Lattice parameter b and shear modulus of crystals of space group Imma that contain manganese

For 7 crystals of space group Imma that contain manganese, the lattice parameter b and shear modulus were calculated with MACE-MPA-0. The calculations were done in MACE 0.3.16. The table shows the results.

```
crystal    b (Å)  shear modulus (GPa)
LaMnFe    5.3948                17.21
MnCoNiS4  6.7866                43.65
ZrVMn     5.2566                47.46
MnFeCoS4  6.6874                49.28
TiVMn     5.0415                65.32
HfVMn     5.1359                65.78
NbVMn     5.0072                79.77
```

When the shear modulus is higher, the lattice parameter b is usually smaller. Comparing MnCoNiS4 and LaMnFe shows an exception. The shear modulus is higher for MnCoNiS4 (43.65 GPa) than for LaMnFe (17.21 GPa). The lattice parameter b, however, is larger for MnCoNiS4 (6.7866 Å) than for LaMnFe (5.3948 Å). Of the crystals in the table, 4 contain vanadium. Their mean lattice parameter b is 5.1103 Å. The mean lattice parameter b of all others is 6.2896 Å. In the series TiVMn 5.0415 Å, ZrVMn 5.2566 Å, HfVMn 5.1359 Å, one element is replaced by the next one down its group. The lattice parameter b rises at some steps and falls at others. MnCoNiS4 has a lattice parameter b of 6.7866 Å. This is the largest lattice parameter b in the table. NbVMn has the smallest lattice parameter b, at 5.0072 Å.